## Computed maximum gap near the Fermi level, outward shift of the neighbours and maximum shift of a host atom for aluminium vacancies

Below are calculated values for 20 aluminium vacancies. The table gives the maximum gap near the Fermi level, outward shift of the neighbours and maximum shift of a host atom, computed with PBEsol in the unnamed code.

| crystal | crystal structure | defect | max. gap near the Fermi level (eV) | mean outward shift of neighbours (Å) | max. shift of a host atom (Å) |
|---|---|---|---|---|---|
| Al2GaSb3 | P3m1 | Al vacancy (site 1 of 2), cell of 23 atoms | 0.4 | −0.3 | 0.4 |
| Al2Ga3InAs4P2 | P1 | Al vacancy (site 1 of 4), cell of 23 atoms | 0.7 | −0.3 | 0.5 |
| Ga3AlAs4 | Cm | Al vacancy, +1% biaxial strain in the (001) plane, cell of 31 atoms | 0.4 | −0.3 | 0.3 |
| NaLiAl2Se4 | C222_1 | Al vacancy (site 1 of 2), cell of 31 atoms | 1.2 | −0.2 | 1.7 |
| Al7AsP6 | Cm | Al vacancy (site 4 of 7), cell of 41 atoms | 1.1 | −0.2 | 0.4 |
| Al2Ga3As5 | R3m | Al vacancy (site 1 of 2), cell of 39 atoms | 0.6 | −0.2 | 0.3 |
| Al2S3 | R-3c | Al vacancy, cell of 39 atoms | 2.3 | 0.0 | 0.2 |
| AlN | – | Al vacancy, sheet, cell of 31 atoms | 1.9 | 0.1 | 0.1 |
| TaVAl2O8 | Cm | Al vacancy (site 1 of 2), cell of 35 atoms | 1.8 | 0.1 | 0.3 |
| Al4SnO8 | C2/m | Al vacancy (4-fold site), cell of 38 atoms | 3.0 | 0.1 | 0.3 |
| Al4CdP4Se | R3m | Al vacancy (site 4 of 4), cell of 39 atoms | 0.7 | 0.2 | 0.3 |
| TaAlO4 | Pbcn | Al vacancy, cell of 47 atoms | 3.5 | 0.2 | 0.2 |
| ScAl3O6 | R3 | Al vacancy (site 3 of 3), cell of 39 atoms | 5.0 | 0.2 | 0.2 |
| LiAl5O8 | Pmna | Al vacancy (site 3 of 3), cell of 27 atoms | 4.4 | 0.2 | 0.2 |
| AlGaCu2O4 | C2/m | Al vacancy, +2.4% biaxial strain in the (10-10) plane, cell of 31 atoms | 0.8 | 0.2 | 0.2 |
| LiAlO2 | P4_12_12 | Al vacancy, cell of 31 atoms | 4.2 | 0.2 | 0.3 |
| LiAl10CuO16 | P2/m | Al vacancy (site 2 of 5), cell of 27 atoms | 3.2 | 0.2 | 0.2 |
| Al2GaN3 | Cmc2_1 | Al vacancy (site 1 of 2), cell of 47 atoms | 2.5 | 0.2 | 0.2 |
| Al2GaInO6 | R3 | Al vacancy (site 2 of 2), cell of 39 atoms | 2.7 | 0.2 | 0.4 |
| Sc2AlGaO6 | R3 | Al vacancy, cell of 39 atoms | 4.1 | 0.2 | 0.3 |

Crystals with a larger outward shift of the neighbours mostly have a larger maximum gap near the Fermi level as well. An exception to the trend: the Al vacancy in Al4CdP4Se has a larger outward shift of the neighbours than the Al vacancy in Al2S3 (0.2 Å against 0.0 Å), but a smaller maximum gap near the Fermi level (0.7 eV against 2.3 eV). The Al vacancy in AlGaCu2O4 and the Al vacancy in Al4SnO8 form one more exception. The outward shift of the neighbours is larger for the Al vacancy in AlGaCu2O4 (0.2 Å) than for the Al vacancy in Al4SnO8 (0.1 Å). The maximum gap near the Fermi level, however, is smaller for the Al vacancy in AlGaCu2O4. It is 0.8 eV, compared with 3.0 eV for the Al vacancy in Al4SnO8. Of the crystals in the table, 10 contain oxygen. They average 3.3 eV in maximum gap near the Fermi level. The remaining crystals average 1.2 eV.